10 point defects in crystals that contain molybdenum, change in volume per atom and density of states near the Fermi level. All values calculated with rev-vdW-DF2 in VASP.

\begin{tabular}{lrrrr}
\hline
crystal & crystal structure & defect & change in volume (\%) & DOS within 0.4 eV of the Fermi level (states/eV per atom) \\
\hline
TaMo3S8 & P-6m2 & 12.5\% N & -4.3 & 0.078 \\
NbMoSe4 & P-6m2 & Sb-doped, cell of 24 atoms & 3.1 & 0.300 \\
TaMo3Se8 & P-6m2 & 3.12\% Bi & 0.8 & 0.312 \\
WMoTe4 & Pmn2\_1 & 6.25\% As & -2.1 & 0.323 \\
MoTe2 & P2\_1/m & 6.25\% Bi & -0.6 & 0.382 \\
TaMoTeSe3 & P3m1 & 16.7\% Sb & 0.8 & 0.392 \\
WMoTe3Se & Pm & 8.33\% Bi & -0.3 & 0.401 \\
MoTeSe & Pm & 12.5\% Sb & -0.5 & 0.409 \\
PtMoTeSe3 & P3m1 & As-doped, cell of 24 atoms & -3.3 & 0.499 \\
TiMoTe4 & P-6m2 & 25\% Sb, +1.5\% biaxial strain in the (0001) plane & -1.7 & 0.840 \\
\hline
\end{tabular}

In this table, change in volume per atom does not follow density of states near the Fermi level in any clear way. Crystals that contain tellurium (7 of them) average 0.464 states/eV per atom in density of states near the Fermi level. The remaining crystals average 0.230 states/eV per atom.